## Crystals that contain titanium, calculated volume per atom, density and formation energy

Calculated values of volume per atom, density and formation energy for 8 crystals that contain titanium follow. Method: r2SCAN+D3(BJ)+SOC. Program: the unnamed code. Whether each of these crystals can be made is not settled by such calculations, and some are known only on paper.

```
crystal      structure  volume per atom (Å³)  density (g/cm³)  formation energy (eV/atom)
ZrHfTi2N4         Pmm2                  10.6             8.28                     −1.8763
HfTi2MoN4         Pmm2                  10.0             8.84                     −1.5479
TiMoN2           P-6m2                   9.6             7.43                     −1.1504
Ti2RuMoN2         Imm2                  11.4             7.77                     −0.9094
Zr3Ti3SiGe2      P-62m                  17.7             6.17                     −0.8893
Ti5NbC3           P31m                  13.1             5.19                     −0.7284
Ti3Nb3SiGe2      P-62m                  16.0             6.89                     −0.6989
Ti3Ta3SiGe2      P-62m                  15.8            10.05                     −0.6083
```

The volume per atom is largest for Zr3Ti3SiGe2 and smallest for TiMoN2, at 17.7 Å³ and 9.6 Å³. Volume per atom and formation energy tend to rise together: a larger volume per atom mostly means a higher formation energy.

ZrHfTi2N4 is an exception: its volume per atom is larger than that of TiMoN2 (10.6 Å³ against 9.6 Å³), yet its formation energy is lower (−1.8763 eV/atom against −1.1504 eV/atom). The same reversal holds for Zr3Ti3SiGe2 relative to Ti3Ta3SiGe2: a larger volume per atom (17.7 Å³ against 15.8 Å³) together with a lower formation energy (−0.8893 eV/atom against −0.6083 eV/atom). The 3 crystals that contain germanium have a mean volume per atom of 16.5 Å³, the others one of 10.9 Å³.